**Results for point defects in crystals that contain titanium: maximum gap near the Fermi level and change in volume per atom**

You'll find 10 point defects in crystals that contain titanium listed below together with their maximum gap near the Fermi level and change in volume per atom, each calculated with r2SCAN using the unnamed code.

```
crystal    crystal structure                      defect  max. gap near the Fermi level (eV)  change in volume (%)
TiSiC2                   R3m  Al-doped, cell of 28 atoms                               1.578                 1.214
TiNiO3                   R-3  Ga-doped, cell of 40 atoms                               2.012                 0.015
TiO2                  rutile                    6.25% La                               2.334                 4.418
La2Ti2O7              Cmc2_1  In-doped, cell of 44 atoms                               2.361                 1.362
Sr2TiO4               I4/mmm   W-doped, cell of 63 atoms                               2.430                 0.704
BaTiO3                   R3m                    7.14% Si                               2.817                 0.811
HfTiO4                Pmc2_1  Zr-doped, cell of 24 atoms                               3.182                 0.201
TiZnO3                   R3c  Cd-doped, cell of 40 atoms                               3.268                 1.521
Zr2HfTiO8              I-42m   F-doped, cell of 24 atoms                               3.358                 0.519
Zr3TiO8                P-43m  Hf-doped, cell of 48 atoms                               3.952                 0.699
```

There is no obvious link between the change in volume per atom and the maximum gap near the Fermi level here. The maximum gap near the Fermi level is largest for Hf-doped Zr3TiO8, at 3.952 eV, and smallest for Al-doped TiSiC2, at 1.578 eV.